We consider here 6 crystals of space group P2_13 that contain selenium, whose lattice parameter a, density and band gap were computed with PBEsol in GPAW 26.7.0 and are listed in the table that follows. It should be borne in mind that the mean atomic mass follows from the formula rather than from the calculations.

```
crystal,a (Å),density (g/cm³),band gap (eV),mean atomic mass (u)
RhPSe,5.79,7.282,1.16,70.95
RuTeSe,6.14,8.809,0.20,102.55
NiBiSe,6.15,9.915,0.00,115.55
IrSbSe,6.18,11.075,1.10,130.98
PdBiSe,6.43,9.870,0.00,131.46
PtBiSe,6.45,11.979,0.00,161.01
```

A similar mean atomic mass does not guarantee a similar band gap: IrSbSe (130.98 u) and PdBiSe (131.46 u) have band gaps of 1.10 eV and 0.00 eV respectively. On the whole, crystals with a higher mean atomic mass have a smaller band gap, though the tendency is not without exceptions. The tendency does not hold for IrSbSe and RuTeSe. Although the mean atomic mass of IrSbSe is higher (130.98 u as against 102.55 u), its band gap of 1.10 eV is larger than the 0.20 eV of RuTeSe. If one separates the 3 crystals that contain bismuth from the others, the mean band gap is 0.00 eV in the first group and 0.82 eV in the second.